**Net spin moment per atom and volume per atom for a set of crystals that contain gadolinium**

Calculations with VASP at the PBE+U level have now been completed for 12 crystals that contain gadolinium, and the table gives their net spin moment per atom and volume per atom. Mean atomic masses were taken from the formulas, not from the calculations.

```
crystal            net moment per atom (μB)  volume per atom (Å³)  mean atomic mass (u)
GdCdBi2 (P6/mmm)                      0.000                  30.7                 171.9
LaGdHg4Rh2 (Cmcm)                     0.900                  23.2                 163.0
GdAu2Sb2 (P2_1/m)                     0.000                  25.2                 158.9
GdGaPd2 (Pnma)                        1.813                  19.0                 110.0
GdGa3Ru (Pm-3m)                       0.469                  18.1                  93.5
Gd3Ni4Si4 (Immm)                      1.975                  16.4                  74.4
Gd2NCl3 (Pbcn)                        0.000                  23.1                  72.5
Gd3Al8Rh3 (Immm)                      1.564                  18.9                  71.2
Gd6WO12 (R-3)                         0.000                  14.5                  69.4
Gd2Cr3Co14 (R-3m)                     0.081                  12.7                  68.2
Gd3WB7 (Cmcm)                         0.000                  12.3                  66.5
Gd3ZnAlS7 (P6_3)                      1.750                  21.8                  65.7
```

As far as this table goes, knowing the net spin moment per atom says little about the volume per atom.